Table of band gap, elastic constant C11, longitudinal speed of sound and shear modulus for crystals that contain magnesium

For 15 crystals that contain magnesium, the band gap, elastic constant C11, longitudinal speed of sound and shear modulus were calculated with LDA, using CP2K, and are collected in the following table.

```
crystal       structure  band gap (eV)  C11 (GPa)  longitudinal speed of sound (km/s)  shear modulus (GPa)
MgB2             P6/mmm          0.000     442.30                                10.8               125.55
MgGeO3              R-3          4.119     379.08                                 8.0               107.41
Mg2TiSiO6            R3          3.502     393.83                                 9.2               107.32
MgTiO3              R-3          3.646     352.52                                 8.8                94.32
Ca3MgO4          P4/mmm          3.640     245.84                                 8.5                91.11
MgSiN2             P3m1          1.807     310.01                                 9.5                88.86
MgSnO3              R-3          2.884     307.22                                 6.9                85.62
MgGeN2             P3m1          0.375     266.90                                 7.5                78.48
MgS           rock salt          2.476     168.43                                 7.8                63.15
Mg2Si      antifluorite          0.242     127.88                                 7.7                49.28
MgO            wurtzite          3.228     199.42                                 8.0                46.97
MgSiP2            I-42d          1.288     126.27                                 7.3                35.64
MgHgTeSe         P4/mmm          0.000     110.38                                 3.7                29.85
La3Mg        Cu3Au type          0.000      55.15                                 3.3                19.43
Mg3SeS2           I-4m2          2.653      86.52                                 5.6                19.25
```

The shear modulus is highest for MgB2 (125.55 GPa) and lowest for Mg3SeS2 (19.25 GPa). The elastic constant C11 and the shear modulus broadly rise together: the crystals with a higher elastic constant C11 mostly have a higher shear modulus.

This does not hold for MgSnO3 and Ca3MgO4. The elastic constant C11 of MgSnO3 is higher (307.22 GPa against 245.84 GPa), but its shear modulus is lower, at 85.62 GPa against 91.11 GPa. The 6 crystals that contain oxygen have a mean shear modulus of 88.79 GPa, and the others one of 56.61 GPa.